VASP 6.6.1 calculations with HSE06 gave the minimum direct gaps of the 7 crystals of space group P3_221 that contain oxygen tabulated below. The crystal structures were relaxed beforehand with PBE. Mean atomic mass is derived from composition and is not a calculated result.

```
crystal  mean atomic mass (u)  minimum direct gap (eV)
SnO2                    50.24                    3.411
AlBiO4                  49.99                    2.845
AlSbO4                  35.46                    4.492
AlAsO4                  27.65                    5.729
TiO2                    26.62                    5.020
SiO2                    20.03                    7.864
AlNO4                   17.50                    7.548
```

SiO2 has the largest minimum direct gap in the table (7.864 eV), AlBiO4 the smallest minimum direct gap (2.845 eV). As a rule, the minimum direct gap is smaller where the mean atomic mass is higher. Against this, SnO2 has a higher mean atomic mass than AlBiO4 (50.24 u against 49.99 u) but a larger minimum direct gap (3.411 eV against 2.845 eV).